Below you find the maximum instantaneous d-shell moment, maximum lasting d-shell moment and band gap of 6 crystals of two elements. None of these values were measured. They were calculated with PBEsol+DMFT in w2dynamics. Keep in mind how the structures were prepared. They were relaxed earlier with HSE06. DMFT describes the paramagnet at 600 K.

```
crystal             max. instantaneous moment of a d shell (μB)  max. lasting moment of a d shell (μB)  band gap (eV)
RuGe (P2_13)                                              1.461                                    0.1            0.0
MnS (wurtzite)                                            4.824                                    4.8            2.9
FeSi (P2_13)                                              1.611                                    0.3            0.0
MnTe (zinc blende)                                        4.843                                    4.8            2.3
MoO2 (fluorite)                                           2.194                                    1.9            1.8
TiO2 (Pbcn)                                               1.156                                    0.0            4.1
```

A pattern appears when we sort by maximum instantaneous d-shell moment. As the maximum instantaneous d-shell moment becomes larger, the maximum lasting d-shell moment mostly becomes larger. Some crystals may break the pattern. The maximum instantaneous d-shell moment is largest for MnTe. Its value is 4.843 μB. The maximum instantaneous d-shell moment is smallest for TiO2. Its value is 1.156 μB.